Calculated densities of states near the Fermi level of crystals of space group Fm-3m

Using LDA as implemented in Quantum ESPRESSO 7.5, we computed the densities of states near the Fermi level of 13 crystals of space group Fm-3m. The table below summarizes these values. The calculations start from structures that had already been relaxed with PBEsol. The mean atomic mass listed here is fixed by the formula and is therefore not an outcome of the calculations.

| crystal | mean atomic mass (u) | DOS within 0.2 eV of the Fermi level (states/eV per atom) |
|---|---|---|
| La2ScTiO6 | 47 | 0.405 |
| Ba2ZrMoO6 | 56 | 0.378 |
| La2ScRuO6 | 52 | 0.456 |
| La2AlFeO6 | 46 | 0.446 |
| ScInAu2F6 | 67 | 0.355 |
| BaSrW2O6 | 69 | 0.314 |
| BaSrMo2O6 | 51 | 0.349 |
| HfV2PbO6 | 58 | 0.569 |
| Y6ZnGaC2 | 69 | 1.169 |
| Ba2PdWO6 | 66 | 0.313 |
| Ba2VSbO6 | 54 | 0.601 |
| Sr2CoWO6 | 51 | 0.420 |
| Ba2CoWO6 | 61 | 0.455 |

The density of states near the Fermi level ranges from 0.313 states/eV per atom for Ba2PdWO6 up to 1.169 states/eV per atom for Y6ZnGaC2. Sorting the crystals by mean atomic mass brings no visible order to their density of states near the Fermi level.